Calculated maximum atomic spin moments of crystals of two elements

For 12 crystals of two elements, the maximum atomic spin moments were computed with PBE using SIESTA, and the results are given in the table. The crystal structures were relaxed beforehand with PBEsol. The mean atomic mass is not a calculated result but follows directly from the chemical formula.

| crystal | max. spin moment of an atom (μB) | mean atomic mass (u) |
|---|---|---|
| FeF3 (R-3c) | 4.23 | 28.21 |
| CrPb2 (P6_222) | 4.01 | 155.47 |
| CrCl2 (Pnn2) | 3.58 | 40.97 |
| MnCu3 (Cmmm) | 3.38 | 61.39 |
| Fe4C (Pm-3m) | 3.01 | 47.08 |
| CoPd3 (Cu3Au type) | 2.09 | 94.55 |
| CoPt (CsCl type) | 1.94 | 127.01 |
| YFe2 (P6_3/mmc) | 1.84 | 66.87 |
| Co3Pd (Cu3Au type) | 1.73 | 70.80 |
| MoO2 (P4_2/mnm) | 1.61 | 42.65 |
| CoCu3 (C2/c) | 1.49 | 62.39 |
| Co3W (Cu3Au type) | 0.00 | 90.16 |

The maximum atomic spin moment and the mean atomic mass of these crystals show no evident connection. The 5 crystals that contain cobalt have a mean maximum atomic spin moment of 1.45 μB, compared with 3.09 μB for the rest. Of the crystals listed, FeF3 has the largest maximum atomic spin moment, at 4.23 μB, and Co3W has the smallest, at 0.00 μB.